This page collects calculated density, formation energy and mean nearest-neighbour distance for 13 crystals of space group P4/mmm that contain sulfur. The calculations used MACE-MPA-0 in MACE.

```
crystal     density (g/cm³)  formation energy (eV/atom)  mean nearest-neighbour distance (Å)
GePb3Te2S2              7.0                     -0.3098                                 3.04
ZnSnS2                  4.9                     -0.3366                                 2.75
Sn2SeS                  5.5                     -0.4143                                 2.98
Pb6TeSe2S3              7.5                     -0.5004                                 3.05
Lu2NiSiS6               5.6                     -0.7556                                 2.36
KLaRu2S6                4.6                     -0.7579                                 2.52
SrTi2SnS6               3.8                     -1.0912                                 2.56
BaTi2PbS6               4.8                     -1.2006                                 2.59
Ba3ZnP2S                4.0                     -1.2086                                 2.74
Mg5ZnS6                 3.0                     -1.2737                                 2.59
SrRuSO2                 5.2                     -1.3131                                 2.27
Li6S2ICl                2.2                     -1.3250                                 2.52
Mg2SO                   2.9                     -1.6864                                 2.39
```

The density ranges from 2.2 g/cm³ for Li6S2ICl to 7.5 g/cm³ for Pb6TeSe2S3. On the whole, the formation energy is higher in crystals whose density is higher.

An example against the trend: SrRuSO2 has a density of 5.2 g/cm³, SrTi2SnS6 one of 3.8 g/cm³. The formation energy of SrRuSO2 is -1.3131 eV/atom, which is lower than -1.0912 eV/atom for SrTi2SnS6. The mean density is 6.4 g/cm³ for the 3 crystals that contain lead. It is 4.2 g/cm³ for all other entries.